## Computed change in volume per atom, density of states near the Fermi level and distance to the site's neighbours of point defects in crystals that contain carbon

Below are 9 point defects in crystals that contain carbon. Their change in volume per atom, density of states near the Fermi level and distance to the site's neighbours come from calculations with PBEsol, run in VASP 6.6.1.

| crystal | crystal structure | defect | change in volume (%) | DOS within 0.4 eV of the Fermi level (states/eV per atom) | mean distance to neighbours (Å) |
|---|---|---|---|---|---|
| Si6GeC5 | Pmm2 | 20% B | 3.719 | 0.066 | 2.03 |
| WC | WC type | Cl-doped, cell of 36 atoms | 1.978 | 0.137 | 2.31 |
| Hf2Nb2PC2N | I4/mmm | B-doped, cell of 32 atoms | 1.139 | 0.365 | 2.24 |
| Ta3Nb2C5 | C2/m | 11.1% Hf | 0.643 | 0.328 | 2.25 |
| Ti4CN3 | R-3m | 8.33% O | 0.246 | 0.359 | 2.18 |
| Nb2SnC | P6_3/mmc | 25% Sb | 0.132 | 0.487 | 3.07 |
| NbC | I4/mmm | Ti-doped, −0.8% biaxial strain in the (001) plane, cell of 32 atoms | -0.161 | 0.353 | 2.18 |
| SnGeSiC | P6_3mc | Ga-doped, cell of 32 atoms | -0.167 | 0.102 | 2.39 |
| Ta3NbC3 | R3m | N-doped, cell of 28 atoms | -0.364 | 0.315 | 2.19 |

For the change in volume per atom, the two ends of the range are Si6GeC5 with 20% B and N-doped Ta3NbC3. Si6GeC5 with 20% B sits at the top with 3.719 %, and N-doped Ta3NbC3 sits at the bottom with -0.364 %. Knowing the change in volume per atom of a crystal here tells us little about its distance to the site's neighbours. The two are not clearly related. Of the crystals in the table, 5 contain niobium. These have a mean change in volume per atom of 0.278 %. The other crystals have a mean of 1.444 %.